## Crystals that contain selenium compared by densities of states near the Fermi level

The following values of the densities of states near the Fermi level refer to 14 crystals that contain selenium and were obtained from optB88-vdW calculations performed with VASP 6.6.1. Relaxation of the crystal structures had been carried out beforehand with PBE+D3(BJ). The mean atomic mass is included for reference. It is derived from the composition, not calculated.

| crystal | structure | mean atomic mass (u) | DOS within 0.2 eV of the Fermi level (states/eV per atom) |
|---|---|---|---|
| NbSeS | P-3m1 | 68 | 0.90 |
| NbReSe2S2 | P3m1 | 84 | 0.78 |
| KGaSeS | P3m1 | 55 | 0.72 |
| NbWTeSe3 | P3m1 | 107 | 0.68 |
| Ga2Ag2Se3S | P3m1 | 78 | 0.67 |
| VSnSe4 | P2/m | 81 | 0.57 |
| Sn2TeSe3 | P3m1 | 100 | 0.52 |
| TaSnSe4 | P2/m | 103 | 0.43 |
| ZrTiTe2Se2 | Pm | 92 | 0.32 |
| HfSnTe2Se2 | Pm | 118 | 0.27 |
| PtSe2 | CdI2 type | 118 | 0.25 |
| ZrSnSe4 | P2/m | 88 | 0.24 |
| Pt2Se3S | Cm | 110 | 0.19 |
| Hf3TeSe4S | P3m1 | 112 | 0.14 |

The density of states near the Fermi level ranges from 0.14 states/eV per atom for Hf3TeSe4S to 0.90 states/eV per atom for NbSeS. A tendency can be seen for the mean atomic mass to be lower in those crystals whose density of states near the Fermi level is higher. The tendency does not hold for NbWTeSe3 and ZrSnSe4. With a density of states near the Fermi level of 0.68 states/eV per atom, NbWTeSe3 exceeds ZrSnSe4 (0.24 states/eV per atom) in this respect, but its mean atomic mass of 107 u is higher than that of ZrSnSe4, which is 88 u.